VASP calculations with PBEsol gave the maximum gap near the Fermi level, distance to the site's neighbours and change in volume per atom of the 10 point defects in crystals that contain nitrogen set out in the table.

```
crystal	crystal structure	defect	max. gap near the Fermi level (eV)	mean distance to neighbours (Å)	change in volume (%)
SiGe5N8	Pm	20% Ce	1.299	2.236	6.1
GaInN2	P3m1	Sn-doped, cell of 36 atoms	0.270	2.068	0.5
AlBN2	R3m	Ge-doped, cell of 28 atoms	2.872	1.836	0.3
Sc3InN4	P2/c	Pb-doped, cell of 32 atoms	0.669	2.390	1.7
BN	Cmc2_1	O-doped, +1.6% biaxial strain in the (11-20) plane, cell of 32 atoms	3.761	1.721	0.1
Zr3Si3N8	R3	12.5% S	1.421	2.388	2.5
YSc2In3N6	P3m1	C-doped, cell of 36 atoms	1.119	2.338	0.6
Mg2SiSnN4	I-4	Sb-doped, cell of 32 atoms	0.344	2.321	2.9
PtN2	Pa-3	Ir-doped, cell of 24 atoms	1.156	2.053	0.2
AlBPN	P3m1	Ge-doped, cell of 36 atoms	0.695	1.970	0.6
```

Distance to the site's neighbours runs from 1.721 Å for O-doped BN up to 2.390 Å for Pb-doped Sc3InN4. Where the distance to the site's neighbours is larger, the change in volume per atom is mostly larger as well, though not in every case. Pb-doped Sc3InN4 goes against this: its distance to the site's neighbours is larger than that of SiGe5N8 with 20% Ce (2.390 Å against 2.236 Å), yet its change in volume per atom is smaller (1.7 % against 6.1 %). Taking only the 3 crystals that contain boron gives a mean distance to the site's neighbours of 1.842 Å. The rest of the table gives 2.256 Å.